**Calculated density, shortest interatomic distance and c/a ratio for crystals that contain vanadium**

Entries: 7 crystals that contain vanadium. Columns: density, shortest interatomic distance and c/a ratio, as calculated with PBEsol in the unnamed code.

| crystal | structure | density (g/cm³) | shortest distance (Å) | c/a |
|---|---|---|---|---|
| V5Si3 | I4/mcm | 5.55 | 2.339 | 0.502 |
| VPbO3 | P4mm | 7.51 | 1.660 | 1.262 |
| Al3V | I4/mmm | 3.80 | 2.644 | 2.206 |
| BiVO4 | I4_1/a | 7.13 | 1.724 | 2.267 |
| V2O3 | corundum | 5.32 | 1.948 | 2.980 |
| V2AsC | P6_3/mmc | 6.80 | 2.051 | 3.680 |
| V2AlC | P6_3/mmc | 5.01 | 1.998 | 4.526 |

The density tends to fall as the shortest interatomic distance rises, with some exceptions. Not every pair follows this. For V5Si3 the shortest interatomic distance is 2.339 Å, for V2AlC it is 1.998 Å, yet the density of V5Si3, at 5.55 g/cm³, is higher than the 5.01 g/cm³ of V2AlC.